For 14 crystals that contain lanthanum, the elastic constant C11 and mean nearest-neighbour distance were calculated with PET-OMat-S, using UPET, and are collected in the table that follows.

\begin{tabular}{lrrr}
\hline
crystal & structure & C11 (GPa) & mean nearest-neighbour distance (Å) \\
\hline
La2GaIn & P4/mmm & 59.26 & 3.3207 \\
KLaTeS & R3m & 59.87 & 3.1239 \\
LaCu2 & P6/mmm & 103.93 & 2.7219 \\
LaGdAu4 & F-43m & 104.30 & 3.0302 \\
LaTiGa4 & P6/mmm & 115.06 & 2.7226 \\
LaNi2SiSn & I4mm & 151.34 & 2.5316 \\
LaPd3 & Cu3Au type & 161.45 & 2.9911 \\
LaScO3 & P3m1 & 177.95 & 2.1948 \\
LaFe2SbO6 & R3 & 218.00 & 2.0602 \\
LaYGa4Rh6 & P6/mmm & 224.81 & 2.6335 \\
La2MnCoO6 & R-3 & 240.97 & 2.0442 \\
Ba2LaAl3O9 & P-3m1 & 265.41 & 2.1096 \\
LaScAl2N4 & R-3m & 280.38 & 2.1999 \\
La2TaNbN4 & P-6m2 & 320.83 & 2.3275 \\
\hline
\end{tabular}

A general tendency may be observed here: the higher the elastic constant C11, the smaller, as a rule, the mean nearest-neighbour distance. The tendency does not hold in every case. Compare La2TaNbN4 and LaFe2SbO6: the former has the higher elastic constant C11 (320.83 GPa against 218.00 GPa), but its mean nearest-neighbour distance is larger (2.3275 Å against 2.0602 Å).